**Calculated electron affinity and band gap of films with (110) faces**

Calculated values of the electron affinity and band gap are reported here for 8 films with (110) faces. All calculations used r2SCAN as implemented in VASP.

| crystal | crystal structure | film | electron affinity (eV) | band gap (eV) |
|---|---|---|---|---|
| GaN(110) | zinc blende | 8.0 Å | 4.0 | 1.875 |
| SnPbO3(110) | Cmcm | 6.2 Å | 3.4 | 2.146 |
| SiGe(110) | zinc blende | 11.7 Å, H-capped | 3.4 | 1.215 |
| AlP(110) | zinc blende | 9.7 Å | 4.6 | 1.390 |
| ThCl4(110) | I4_1/amd | 17.9 Å | 4.4 | 4.101 |
| C(110) | diamond | 8.8 Å, H-capped | 0.6 | 2.522 |
| InSb(110) | zinc blende | 11.5 Å | 3.9 | 0.836 |
| SiO2(110) | C222_1 | 13.0 Å | 4.2 | 2.392 |

Among the crystals listed, ThCl4(110) has the largest band gap (4.101 eV) and InSb(110) the smallest (0.836 eV). Within this set, the electron affinity shows no consistent dependence on the band gap.